# Fermi velocity and density of states near the Fermi level of crystals that contain nitrogen

The table lists the Fermi velocity and density of states near the Fermi level of 16 crystals that contain nitrogen, calculated with LDA in FLEUR. The crystal structures were relaxed beforehand with PBEsol. The mean atomic mass follows from the formula of each crystal and therefore does not depend on the calculations.

| crystal | mean Fermi velocity (×10⁵ m/s) | mean atomic mass (u) | DOS within 0.2 eV of the Fermi level (states/eV per atom) |
|---|---|---|---|
| AlRuN2 (P-4m2) | 2.4 | 39 | 0.722 |
| Zr2CN (R-3m) | 8.2 | 52 | 0.256 |
| ZrWN2 (P4/mmm) | 6.2 | 76 | 0.512 |
| VCrCN (P4/mmm) | 2.9 | 32 | 0.891 |
| TaWCN (R3m) | 6.7 | 98 | 0.320 |
| HfN (wurtzite) | 3.9 | 96 | 0.699 |
| TiNbN2 (P4/mmm) | 8.4 | 42 | 0.431 |
| ZrNbCN (P3m1) | 4.9 | 53 | 0.202 |
| FeN (zinc blende) | 3.7 | 35 | 0.659 |
| RuWN2 (P3m1) | 3.7 | 78 | 0.563 |
| TiCrCN (R3m) | 2.1 | 31 | 0.738 |
| HfNbCN (P4/mmm) | 8.0 | 74 | 0.349 |
| HfNbN2 (P-6m2) | 4.7 | 75 | 0.335 |
| NbMoN2 (P3m1) | 3.3 | 54 | 0.594 |
| ZrMoN2 (P-3m1) | 3.6 | 54 | 0.314 |
| WMoN2 (P-3m1) | 7.5 | 77 | 0.431 |

As a rule, a higher Fermi velocity goes with a lower density of states near the Fermi level, though not in every case. ZrWN2 and ZrMoN2 run against this tendency. Although the Fermi velocity of ZrWN2 is higher, 6.2 ×10⁵ m/s as against 3.6 ×10⁵ m/s, its density of states near the Fermi level (0.512 states/eV per atom) is higher than that of ZrMoN2 (0.314 states/eV per atom). The Fermi velocity is highest for TiNbN2 (8.4 ×10⁵ m/s) and lowest for TiCrCN (2.1 ×10⁵ m/s).